**Calculated bulk modulus, density, mean nearest-neighbour distance and formation energy for crystals of space group P4/mmm**

The table lists bulk modulus, density, mean nearest-neighbour distance and formation energy for 6 crystals of space group P4/mmm. All values were calculated with PBE in CP2K 2026.2.

| crystal | bulk modulus (GPa) | density (g/cm³) | mean nearest-neighbour distance (Å) | formation energy (eV/atom) |
|---|---|---|---|---|
| Al7Sn | 63.0 | 3.526 | 2.8730 | 0.10 |
| HfTaC2 | 290.3 | 13.691 | 2.2593 | -0.92 |
| ZrTiPb2O6 | 163.3 | 7.906 | 2.1640 | -2.36 |
| Al2CoCu | 150.3 | 5.865 | 2.5028 | -0.40 |
| Na2CaIN | 31.6 | 3.221 | 2.6286 | -0.63 |
| Ba2NbAlO6 | 148.4 | 6.085 | 2.1609 | -2.86 |

- Al7Sn has the highest formation energy in the table, 0.10 eV/atom. Ba2NbAlO6 has the lowest formation energy, -2.86 eV/atom.
- A larger mean nearest-neighbour distance mostly goes with a higher formation energy in this table.
- Na2CaIN goes against this: its mean nearest-neighbour distance is larger than that of Al2CoCu (2.6286 Å against 2.5028 Å), yet its formation energy is lower (-0.63 eV/atom against -0.40 eV/atom).